The density of states near the Fermi level and net spin moment per atom of crystals of four elements from calculation

Calculated values of density of states near the Fermi level and net spin moment per atom for 6 crystals of four elements are collected in the table. All calculations used LDA and were run in SIESTA. The calculations rest on structures relaxed earlier with PBEsol.

```
crystal,structure,DOS within 0.2 eV of the Fermi level (states/eV per atom),net moment per atom (μB)
MnFe2Co3Ni2,Pmmm,1.3,1.56
AlCoCuRu,F-43m,1.2,0.33
SrCoCO2,P4/mmm,0.7,0.12
Sr2RuSnO6,P4/mmm,0.4,0.05
Ti3Co3SiGe2,P-62m,0.9,0.00
Mn2CuAgSb2,P-4m2,0.6,0.00
```

At the top of the density of states near the Fermi level scale stands MnFe2Co3Ni2 with 1.3 states/eV per atom, at the bottom Sr2RuSnO6 with 0.4 states/eV per atom. Ordered by net spin moment per atom, the crystals fall roughly into the same order of density of states near the Fermi level. The trend does not hold for Sr2RuSnO6 relative to Ti3Co3SiGe2. The net spin moment per atom is larger for Sr2RuSnO6 (0.05 μB) than for Ti3Co3SiGe2 (0.00 μB), while the density of states near the Fermi level is lower for Sr2RuSnO6 (0.4 states/eV per atom) than for Ti3Co3SiGe2 (0.9 states/eV per atom).